Calculations with BEEF-vdW in VASP 6.6.1 were performed for 6 point defects in crystals that contain vanadium, and the resulting distance to the site's neighbours and change in volume per atom are collected in the table below.

```json
[
  {"crystal": "VB2", "crystal structure": "P6/mmm", "defect": "Hf-doped, cell of 24 atoms", "mean distance to neighbours (Å)": 2.3743, "change in volume (%)": 3.79},
  {"crystal": "V3Co", "crystal structure": "Pm-3n", "defect": "Pt-doped, cell of 32 atoms", "mean distance to neighbours (Å)": 2.6651, "change in volume (%)": 1.46},
  {"crystal": "VIr", "crystal structure": "P4/mmm", "defect": "W-doped, cell of 32 atoms", "mean distance to neighbours (Å)": 2.7281, "change in volume (%)": 0.64},
  {"crystal": "V3Ge", "crystal structure": "Pm-3n", "defect": "Sb-doped, cell of 32 atoms", "mean distance to neighbours (Å)": 2.7414, "change in volume (%)": 1.44},
  {"crystal": "V3Cu2", "crystal structure": "I4/mmm", "defect": "Pd-doped, cell of 25 atoms", "mean distance to neighbours (Å)": 2.7724, "change in volume (%)": 1.04},
  {"crystal": "V3Sn", "crystal structure": "Pm-3n", "defect": "8.33% Mo", "mean distance to neighbours (Å)": 2.8951, "change in volume (%)": 0.80}
]
```

The distance to the site's neighbours ranges from 2.3743 Å for Hf-doped VB2 to 2.8951 Å for V3Sn with 8.33% Mo. As a rule, the crystals with the larger change in volume per atom are those with the smaller distance to the site's neighbours. An exception is found in Pd-doped V3Cu2 and W-doped VIr: Pd-doped V3Cu2 has the larger change in volume per atom of the two (1.04 % against 0.64 %), yet its distance to the site's neighbours is larger than that of W-doped VIr (2.7724 Å against 2.7281 Å).